### Values of effective hole mass, formation energy and effective electron mass in crystals that contain arsenic

We computed the effective hole mass, formation energy and effective electron mass of 15 crystals that contain arsenic at the PBEsol level in the unnamed plane-wave code, and the table gathers the values.

| crystal | structure | hole mass (mₑ) | formation energy (eV/atom) | electron mass (mₑ) |
|---|---|---|---|---|
| CaAl4As4Se | R3m | 0.30 | −0.6270 | 0.12 |
| MgBeGe2As4 | I-4 | 0.16 | −0.1572 | 0.19 |
| ScAlInAs3 | Imm2 | 0.61 | −0.4419 | 0.15 |
| Zn3In3AsP2Te3 | Cm | 0.19 | −0.2958 | 0.04 |
| Al4Ga2Sb3As2P | Pm | 0.15 | −0.2221 | 0.08 |
| CaAsCN | R3m | 0.36 | −0.2580 | 1.37 |
| Al7As6P | R3m | 0.26 | −0.4541 | 0.32 |
| Sc4InBAs6 | P3m1 | 0.39 | −0.4430 | 0.74 |
| ZnAl4As4Se | R3m | 0.28 | −0.4807 | 0.34 |
| Mg2AsN3 | Cmc2_1 | 1.29 | −0.5725 | 0.27 |
| AlIn5As3P3 | Pm | 0.08 | −0.2382 | 0.03 |
| ZnGa2SiAs4 | I-42m | 0.13 | −0.2438 | 0.05 |
| Al5InAs3P3 | Pm | 0.27 | −0.4391 | 0.32 |
| Al2SbAs | P3m1 | 0.23 | −0.2408 | 0.10 |
| Al5Sb4As | R3m | 0.19 | −0.1616 | 0.11 |

At the top end of the formation energy values sits MgBeGe2As4 with −0.1572 eV/atom. At the bottom end is CaAl4As4Se with −0.6270 eV/atom. The effective hole mass and the formation energy largely run against each other here: a larger effective hole mass usually comes with a lower formation energy. The trend does not hold for CaAsCN and Al7As6P. Although the effective hole mass of CaAsCN is larger (0.36 mₑ versus 0.26 mₑ), its formation energy (−0.2580 eV/atom) is higher than that of Al7As6P (−0.4541 eV/atom). The mean formation energy is −0.2082 eV/atom among the 3 entries that contain antimony and −0.3876 eV/atom among those that do not.